### Crystals that contain cobalt: volume per atom, bulk modulus and density

We calculated the volume per atom, bulk modulus and density of 9 crystals that contain cobalt. The method was BEEF-vdW. The calculations ran in VASP.

| crystal | structure | volume per atom (Å³) | bulk modulus (GPa) | density (g/cm³) |
|---|---|---|---|---|
| Al4Co2RhRu | I4/mmm | 12.7 | 184.89 | 7.043 |
| Fe2CoGe | F-43m | 11.7 | 184.83 | 8.602 |
| GaFeCo2 | Heusler | 11.8 | 182.80 | 8.580 |
| ZnFeCo2 | Heusler | 11.7 | 163.46 | 8.457 |
| Al4Co2AgRu | I4/mmm | 13.3 | 158.74 | 6.799 |
| InFeCo2 | Heusler | 13.5 | 149.96 | 8.863 |
| FeCo2Pb | Heusler | 14.5 | 128.10 | 10.872 |
| Fe2CoPb | F-43m | 14.5 | 118.93 | 10.803 |
| In2Co | P4/mmm | 20.2 | 81.12 | 7.891 |

The bulk modulus ranges from 81.12 GPa for In2Co to 184.89 GPa for Al4Co2RhRu. The bulk modulus and the volume per atom tend to move in opposite directions. There may be exceptions. Compare Al4Co2RhRu with ZnFeCo2. Al4Co2RhRu has a bulk modulus of 184.89 GPa, ZnFeCo2 one of 163.46 GPa. Still, Al4Co2RhRu has a larger volume per atom, with 12.7 Å³ against 11.7 Å³.